### Crystals of space group P3m1: transverse speed of sound, elastic constant C11 and bulk modulus

For 12 crystals of space group P3m1, the table gives the transverse speed of sound, elastic constant C11 and bulk modulus as calculated with PET-OMAD-S in UPET.

| crystal | transverse speed of sound (km/s) | C11 (GPa) | bulk modulus (GPa) |
|---|---|---|---|
| AlB2N3 | 7.566 | 552 | 282.31 |
| TaMoN | 2.823 | 397 | 276.42 |
| Ta2V2CN | 2.847 | 416 | 233.99 |
| YSc2Al3N6 | 5.558 | 427 | 211.42 |
| HfV2SiC4 | 3.412 | 297 | 179.93 |
| InAlN2 | 3.598 | 253 | 159.30 |
| Al3PN2 | 4.877 | 223 | 135.41 |
| AlB2SbP2 | 3.978 | 185 | 105.27 |
| Ga3AsPN | 2.880 | 142 | 88.54 |
| SiGe11 | 2.914 | 130 | 67.51 |
| Cd6Te3Se2S | 1.576 | 64 | 45.37 |
| Pb4TeSe2S | 1.223 | 52 | 35.14 |

- On the whole, the crystals with the higher elastic constant C11 also have the higher bulk modulus.
- Compare YSc2Al3N6 and TaMoN. The elastic constant C11 of YSc2Al3N6 is higher, 427 GPa against 397 GPa, but its bulk modulus is lower: 211.42 GPa against 276.42 GPa.
- The bulk modulus ranges from 35.14 GPa for Pb4TeSe2S to 282.31 GPa for AlB2N3.